Table of change in volume per atom and distance to the site's neighbours for point defects in crystals that contain indium

For 8 point defects in crystals that contain indium, the table gives change in volume per atom and distance to the site's neighbours as calculated with PBEsol in VASP.

| crystal | crystal structure | defect | change in volume (%) | mean distance to neighbours (Å) |
|---|---|---|---|---|
| SrInSn | P6_3/mmc | 25% Hg | −0.31 | 3.1133 |
| In2SeS2 | Cc | 12.5% Br | 3.74 | 2.9645 |
| AlInSbAs | Pm | Sn-doped, cell of 32 atoms | 1.89 | 2.7742 |
| Ga2InCuO4 | P-6m2 | 25% As | 19.51 | 2.7609 |
| AlGaIn3P5 | R3m | 16.7% Pb | 2.20 | 2.7150 |
| GaInN2 | R3m | 25% S | 13.45 | 2.5021 |
| In2TeC | R3m | 7.14% Zn | −1.89 | 2.1472 |
| Ga2InN3 | P3m1 | 8.33% Mg | 0.32 | 2.0903 |

The change in volume per atom ranges from −1.89 % for In2TeC with 7.14% Zn to 19.51 % for Ga2InCuO4 with 25% As. In this table, change in volume per atom and distance to the site's neighbours show no clear relation.